The work function and density of states near the Fermi level of films with (100) faces that contain silicon

This table contains the work function and density of states near the Fermi level of 13 films with (100) faces that contain silicon. All values were obtained from calculations with r2SCAN in GPAW 26.7.0. Prior to these calculations, the crystal structures were relaxed with PBEsol.

\begin{tabular}{lrrrr}
\hline
crystal & crystal structure & film & work function (eV) & DOS within 0.2 eV of the Fermi level (states/eV per atom) \\
\hline
HfSi(100) & Pnma & 3.4 Å & 3.1 & 0.746 \\
ZrCuSiP(100) & P4/nmm & 3.6 Å & 4.7 & 0.340 \\
TiPtSi2(100) & Pmn2\_1 & 8.1 Å & 4.4 & 0.419 \\
LaRhSi3(100) & I4mm & 4.2 Å & 4.1 & 0.587 \\
PdPtSiGe(100) & Pmn2\_1 & 5.4 Å & 4.7 & 0.461 \\
Ti2Si3Ge(100) & C2 & 6.3 Å & 4.3 & 0.581 \\
LiZrSiAs(100) & P4/nmm & 7.3 Å & 4.0 & 0.360 \\
TiSi(100) & Cmmm & 9.0 Å & 3.9 & 0.703 \\
VReSi4(100) & – & 8 Å, Si at the surface & 4.5 & 0.554 \\
Hf2GaSi(100) & Pmn2\_1 & 7.4 Å & 4.1 & 0.537 \\
NbWSi2Ge2(100) & – & 12 Å, Ge at the surface & 4.3 & 0.498 \\
CoNiSi4(100) & C2/m & 12.3 Å & 5.0 & 0.237 \\
TiMoSi2Ge2(100) & C2 & 4.2 Å & 4.6 & 0.440 \\
\hline
\end{tabular}

Of the crystals in the table, CoNiSi4(100) has the largest work function (5.0 eV) and HfSi(100) the smallest (3.1 eV). A tendency can be observed for the work function to be smaller in crystals whose density of states near the Fermi level is higher, though not without exceptions. Compared with LiZrSiAs(100), VReSi4(100) has the higher density of states near the Fermi level (0.554 states/eV per atom against 0.360 states/eV per atom) and nevertheless the larger work function (4.5 eV against 4.0 eV), contrary to the tendency.